To get a feel for how such data can be read, we start from a table of 14 crystals that contain bismuth. Their volume per atom and formation energy were calculated with r2SCAN in the unnamed code. One column needs no calculation at all: the mean atomic mass comes straight from the formula of each crystal.

```
crystal              volume per atom (Å³)  mean atomic mass (u)  formation energy (eV/atom)
CsBi2 (cubic Laves)                39.043                 183.6                      -0.347
Bi2IBrO2 (Pmn2_1)                  24.481                 109.5                      -1.116
BiSb (R3m)                         34.364                 165.4                      -0.009
Li2VBiO6 (P4/m)                    11.111                  37.0                      -1.655
TaNb2Bi3 (Cm)                      22.946                 165.6                       0.351
Al2BiP (R3m)                       25.860                  73.5                      -0.238
KBi2 (cubic Laves)                 36.187                 152.4                      -0.328
Ba2BiSbO6 (R-3)                    15.717                  70.1                      -2.236
In2AgBiSe2 (I-4m2)                 31.412                 117.4                      -0.324
Li2BiAsO6 (P4/m)                   10.912                  39.4                      -1.236
Ga2In2Bi2SbAs (R3m)                32.099                 123.0                      -0.098
Ga4CdBi4S (R3m)                    30.764                 125.9                      -0.158
Pt2SnBi (P-6m2)                    21.593                 179.5                      -0.414
RbBi2 (cubic Laves)                37.357                 167.8                      -0.339
```

If we sort the table by volume per atom, CsBi2 comes out on top with 39.043 Å³, and Li2BiAsO6 sits at the bottom with 10.912 Å³. There is a clear trend between the volume per atom and the mean atomic mass. On the whole, the crystals with a larger volume per atom also show a higher mean atomic mass. An exception can be found in Ga2In2Bi2SbAs and Pt2SnBi. With 32.099 Å³, Ga2In2Bi2SbAs has a larger volume per atom than Pt2SnBi with 21.593 Å³, yet its mean atomic mass (123.0 u) is lower than the mean atomic mass of Pt2SnBi (179.5 u). A second exception comes from In2AgBiSe2 and TaNb2Bi3. Of the two, In2AgBiSe2 has the larger volume per atom, 31.412 Å³ against 22.946 Å³, yet its mean atomic mass of 117.4 u is lower than the 165.6 u of TaNb2Bi3.